Crystals with the cubic perovskite structure: lattice parameter a, band gap, density and effective electron mass

The table below lists the lattice parameter a, band gap, density and effective electron mass of 13 crystals with the cubic perovskite structure, all calculated with r2SCAN in VASP.

| crystal | a (Å) | band gap (eV) | density (g/cm³) | electron mass (mₑ) |
|---|---|---|---|---|
| CsSrCl3 | 5.668 | 5.7 | 3.0 | 0.422 |
| CaTlBr3 | 5.638 | 3.7 | 4.5 | 0.484 |
| CsBaH3 | 5.184 | 2.6 | 3.3 | 0.509 |
| BaZrO3 | 4.214 | 3.7 | 6.1 | 0.504 |
| CsNiF3 | 4.176 | 3.0 | 5.7 | 2.492 |
| SrZrO3 | 4.150 | 3.9 | 5.3 | 0.511 |
| HfPbO3 | 4.110 | 2.9 | 10.4 | 0.285 |
| HfSnO3 | 4.106 | 2.1 | 8.3 | 0.263 |
| MgZrO3 | 4.084 | 1.4 | 4.0 | 0.299 |
| KMnH3 | 3.942 | 2.2 | 2.6 | 1.393 |
| SrTiO3 | 3.913 | 2.3 | 5.1 | 0.604 |
| CaTiO3 | 3.858 | 2.3 | 3.9 | 0.586 |
| SnSiO3 | 3.678 | 1.6 | 6.5 | 0.328 |

A larger band gap mostly goes together with a larger lattice parameter a in this table, although some crystals depart from this. The tendency does not hold for SrZrO3 and CsBaH3. Here the crystal with the larger band gap, SrZrO3 (3.9 eV against 2.6 eV), has the smaller lattice parameter a: 4.150 Å against 5.184 Å. CaTiO3 and MgZrO3 also do not follow the tendency. With 2.3 eV, the band gap of CaTiO3 is larger than the 1.4 eV of MgZrO3, while the lattice parameter a of CaTiO3, 3.858 Å, is smaller than that of MgZrO3, 4.084 Å. It is useful to split the table. The 3 crystals that contain strontium average 4.0 eV in band gap, while the others average 2.5 eV. Of all the crystals in the table, CsSrCl3 has the largest band gap, 5.7 eV, and MgZrO3 the smallest, 1.4 eV.